The following table brings together 11 crystals that contain lithium, with volume per atom, density, formation energy and band gap for each, as calculated with HSE06 in the unnamed program.

\begin{tabular}{lrrrrr}
\hline
crystal & structure & volume per atom (Å³) & density (g/cm³) & formation energy (eV/atom) & band gap (eV) \\
\hline
LiAgB2O4 & I-4 & 8.5 & 4.91 & -1.8828 & 4.45 \\
LiAl2AgS4 & I-4 & 20.6 & 2.99 & -1.1705 & 3.90 \\
LiAlTe2 & I-42d & 30.0 & 4.01 & -0.8613 & 3.13 \\
Li2CdSiTe4 & I-42m & 30.4 & 4.53 & -0.6385 & 2.12 \\
LiAl3Ag2Te6 & P31m & 26.8 & 5.53 & -0.4781 & 0.77 \\
Sr2LiRuO6 & I4/m & 11.9 & 5.28 & -1.7778 & 0.00 \\
LiNi8 & I4/mmm & 11.1 & 7.95 & -0.0408 & 0.00 \\
LiIr2Si & Heusler & 11.9 & 14.67 & -0.8487 & 0.00 \\
Li2InBS4 & I-4 & 18.7 & 2.97 & -0.9591 & 4.14 \\
LiGa3As2Se2 & P-4m2 & 23.1 & 4.70 & -0.7428 & 1.62 \\
Li2In4Bi2SeS3 & C2 & 28.0 & 5.27 & -0.6232 & 0.00 \\
\hline
\end{tabular}

Averaged over the 3 crystals that contain silver, the band gap comes to 3.04 eV. The remaining crystals average 1.38 eV. As a rule, crystals with a higher density here have a smaller band gap, though the pattern is not without exceptions. The trend does not always hold. LiAgB2O4 has a higher density than LiAlTe2 (4.91 g/cm³ against 4.01 g/cm³), yet its band gap is larger: 4.45 eV compared with 3.13 eV.